**Films that contain tellurium: work function, surface energy and density of states near the Fermi level**

Calculations with PBE in VASP 6.6.1 gave the work function, surface energy and density of states near the Fermi level of 12 films that contain tellurium, which are listed here.

| crystal | crystal structure | film | work function (eV) | surface energy (J/m²) | DOS within 0.2 eV of the Fermi level (states/eV per atom) |
|---|---|---|---|---|---|
| SnTeS(001) | F-43m | 16.9 Å | 5.181 | 0.15 | 0.282 |
| HfWTe8(110) | P422 | 14.0 Å | 3.988 | 0.15 | 0.346 |
| PdTe2(10-10) | CdI2 type | 14.2 Å | 4.778 | 0.35 | 0.375 |
| AuGe2SbTe5(11-20) | P3m1 | 8.5 Å | 4.599 | 0.19 | 0.421 |
| InTe(001) | rock salt | 12.6 Å | 4.391 | 0.15 | 0.434 |
| Mn3CdTe4(10-10) | P-3m1 | 7.3 Å | 4.668 | 0.30 | 0.592 |
| NiPdTeSe(11-20) | P3m1 | 7.9 Å | 4.753 | 0.40 | 0.610 |
| Nb3Te4(0001) | P6_3/m | 5.5 Å | 4.475 | 0.68 | 0.611 |
| NiPdTe4(010) | C2/m | 8.0 Å | 4.688 | 0.53 | 0.638 |
| Ti3Te4(001) | C2/m | 18.6 Å | 4.558 | 0.91 | 0.923 |
| IrTe2(10-10) | CdI2 type | 3.4 Å | 5.119 | 0.67 | 1.255 |
| FeTe(10-10) | NiAs type | 7.1 Å | 4.502 | 0.57 | 1.295 |

No consistent relation between the work function and the density of states near the Fermi level is apparent here. Although AuGe2SbTe5(11-20) and Ti3Te4(001) differ little in work function, with 4.599 eV and 4.558 eV, the density of states near the Fermi level is 0.421 states/eV per atom for AuGe2SbTe5(11-20) and 0.923 states/eV per atom for Ti3Te4(001).